Films that contain oxygen compared by ionisation energy and mean nearest-neighbour distance

The table below lists the calculated ionisation energy and mean nearest-neighbour distance of 10 films that contain oxygen. All values were obtained with PBE in Quantum ESPRESSO 7.5.

| crystal | crystal structure | film | ionisation energy (eV) | mean nearest-neighbour distance (Å) |
|---|---|---|---|---|
| K4I2O(100) | I4/mmm | 13.4 Å | 2.9 | 2.9011 |
| Zr2HfO6(010) | – | 8 Å, Hf at the surface | 3.8 | 2.0181 |
| AlInCdO4(11-20) | R3m | 8.4 Å | 5.8 | 1.9850 |
| MgZnO2(11-20) | R3m | 6.5 Å | 5.6 | 1.9215 |
| HfTiO4(010) | P2_1/c | 9.5 Å | 7.6 | 1.8989 |
| GeSnO4(100) | Pmn2_1 | 6.2 Å | 7.6 | 1.8573 |
| Al2O3(001) | C2/m | 16.5 Å | 6.5 | 1.7875 |
| CdSiO3(100) | C2/m | 20.2 Å | 7.0 | 1.7604 |
| NbVO5(010) | Cm | 7.5 Å | 7.0 | 1.7354 |
| GeO2(001) | P4_12_12 | 7.3 Å | 8.1 | 1.7270 |

The spread in mean nearest-neighbour distance is bounded by GeO2(001), at 1.7270 Å, and K4I2O(100), at 2.9011 Å. The table points to an inverse tendency: the mean nearest-neighbour distance mostly declines as the ionisation energy grows. One departure from the rule concerns HfTiO4(010) and Al2O3(001). Although HfTiO4(010) has the higher ionisation energy (7.6 eV, compared with 6.5 eV), its mean nearest-neighbour distance of 1.8989 Å is larger than the 1.7875 Å of Al2O3(001).